Calculated here with AM05 in SIESTA 5.4.2: ionisation energy, electron affinity and band gap of 15 films that contain oxygen, one row per crystal. Before these calculations, all crystal structures had been relaxed with PBE.

```
crystal	crystal structure	film	ionisation energy (eV)	electron affinity (eV)	band gap (eV)
ZnSiO3(100)	C2/m	11.8 Å	6.23	4.929	1.3
Al4GeO8(001)	C2/m	22.8 Å	6.62	4.810	1.8
SiO2(110)	I-4	12.5 Å	8.15	4.251	3.9
AlAuO2(11-20)	P6_3/mmc	7.3 Å	4.92	4.184	0.7
LuNbO4(001)	P2/c	10.5 Å	7.15	4.014	3.1
TiO2(001)	Pnma	18.1 Å	6.20	3.783	2.4
Zr3HfO8(001)	Immm	6.9 Å	7.21	3.606	3.6
Li2PdO2(010)	Immm	5.7 Å	4.17	3.311	0.9
ZrO2(100)	Pca2_1	10.6 Å	6.80	3.117	3.7
MgZnO2(100)	C2/m	6.4 Å	4.96	2.678	2.3
NaAlO2(010)	Pna2_1	10.6 Å	5.52	2.437	3.1
MgO(110)	zinc blende	9.8 Å	5.23	2.346	2.9
Al2O3(0001)	R-3c	6.6 Å	6.90	1.891	5.0
Ba2LaNbO6(010)	C2/m	12.3 Å	4.69	1.664	3.0
HfO2(010)	P2_1/c	5.2 Å	3.67	1.299	2.4
```

Looking down the band gap column, the values run from 0.7 eV for AlAuO2(11-20) to 5.0 eV for Al2O3(0001). As a rule, though with exceptions, the band gap is larger in crystals whose ionisation energy is higher. Compared with Ba2LaNbO6(010), ZnSiO3(100) has a higher ionisation energy, 6.23 eV against 4.69 eV, and nevertheless a smaller band gap, 1.3 eV against 3.0 eV.